For each of 8 sheets that contain silicon, the mean nearest-neighbour distance, band gap and ionisation energy were calculated with r2SCAN+D3(BJ) in the unnamed plane-wave code and entered in the table below.

| crystal | form | mean nearest-neighbour distance (Å) | band gap (eV) | ionisation energy (eV) |
|---|---|---|---|---|
| SiBiTe3 | 3 layers | 2.6059 | 1.3 | 5.157 |
| SiSbTe3 | 4 layers | 2.5921 | 0.8 | 4.781 |
| YSiTe3 | 2 layers | 2.5920 | 1.2 | 5.916 |
| SiTe2 | single layer | 2.5143 | 1.7 | 5.339 |
| ScSiSe3 | 2 layers | 2.3668 | 1.6 | 6.436 |
| SiS2 | single layer | 2.3028 | 1.8 | 6.748 |
| SiS | 2 layers | 2.1506 | 0.4 | 5.056 |
| Al2Si4O11 | 2 layers | 1.6281 | 5.1 | 7.270 |

The ionisation energy ranges from 4.781 eV for SiSbTe3 to 7.270 eV for Al2Si4O11. On the whole, the ionisation energy is higher where the band gap is larger. An exception is SiBiTe3: its band gap is larger than that of YSiTe3 (1.3 eV against 1.2 eV), yet its ionisation energy is lower (5.157 eV against 5.916 eV).